Calculation of minimum optical phonon frequency and volume per atom for crystals that contain chromium

Calculated values of the minimum optical phonon frequency and volume per atom are reported here for 16 crystals that contain chromium. All calculations were carried out in MACE at the MACE-MPA-0 level.

```
crystal             min. optical phonon at Γ (cm⁻¹)  volume per atom (Å³)
CrFeB8 (P2/m)                                 226.9                  7.29
VCrAs2 (P-3m1)                                163.9                 15.85
Cr3W4 (C2/m)                                  128.0                 14.38
ZrCrN2 (P-3m1)                                114.8                 10.79
Ta4Cr2N3 (C2/m)                                81.3                 12.16
Cr2FeTe4 (spinel)                              61.4                 25.96
K3Cr2AgO8 (P-3m1)                             -34.9                 17.13
Mn3Cr3Ge2 (P-6m2)                             -40.7                 12.14
CrAuSe2 (P-3m1)                               -42.8                 20.38
Ta3CrN4 (R-3m)                                -49.7                 10.22
Nb3Cr2N5 (C2/m)                               -61.3                 10.22
HfCr2CN2 (I4/mmm)                             -81.2                 10.11
Cr2MoN3 (Immm)                               -129.9                  9.13
Ta2CrN3 (P-62m)                              -134.0                 10.74
SrNbCrGeO6 (F-43m)                           -208.8                 12.72
CrW3O12 (Pmmm)                               -464.6                 14.02
```

The minimum optical phonon frequency ranges from -464.6 cm⁻¹ for CrW3O12 to 226.9 cm⁻¹ for CrFeB8. The minimum optical phonon frequency does not follow the volume per atom in any clear way here. A mean minimum optical phonon frequency of -236.1 cm⁻¹ is found for the 3 crystals that contain oxygen, compared with 18.2 cm⁻¹ for the rest.

Where a phonon frequency in the table is negative, it is imaginary, and the structure is thereby shown not to be stable in this form.